### Films with (110) faces: computed ionisation energy, electron affinity and band gap

This entry collects ionisation energy, electron affinity and band gap of 9 films with (110) faces, each obtained with PBE+D3(BJ) in VASP. All crystal structures are those relaxed with PBE before the present runs.

| crystal | crystal structure | film | ionisation energy (eV) | electron affinity (eV) | band gap (eV) |
|---|---|---|---|---|---|
| CaO(110) | rock salt | 6.8 Å | 3.704 | 1.5 | 2.2 |
| LaSO(110) | Cmce | 5.4 Å | 4.100 | 2.0 | 2.1 |
| GaSb(110) | zinc blende | 8.8 Å | 4.537 | 4.0 | 0.5 |
| InAs(110) | zinc blende | 6.5 Å | 4.902 | 4.4 | 0.5 |
| GaAs(110) | zinc blende | 10.2 Å | 4.917 | 4.1 | 0.8 |
| CdTe(110) | zinc blende | 4.7 Å | 5.402 | 3.5 | 1.9 |
| AlN(110) | zinc blende | 9.3 Å | 5.662 | 3.1 | 2.5 |
| AgGaS2(110) | I-42d | 8.2 Å | 5.961 | 4.4 | 1.6 |
| SnSiO4(110) | I4_1/amd | 4.6 Å | 7.877 | 6.1 | 1.7 |

The electron affinity of SnSiO4(110), 6.1 eV, is the largest electron affinity listed, while that of CaO(110), 1.5 eV, is the smallest electron affinity. In general, the electron affinity is larger where the ionisation energy is higher. AlN(110) and InAs(110) go against this tendency: AlN(110) has the higher ionisation energy (5.662 eV against 4.902 eV), yet its electron affinity is smaller (3.1 eV against 4.4 eV).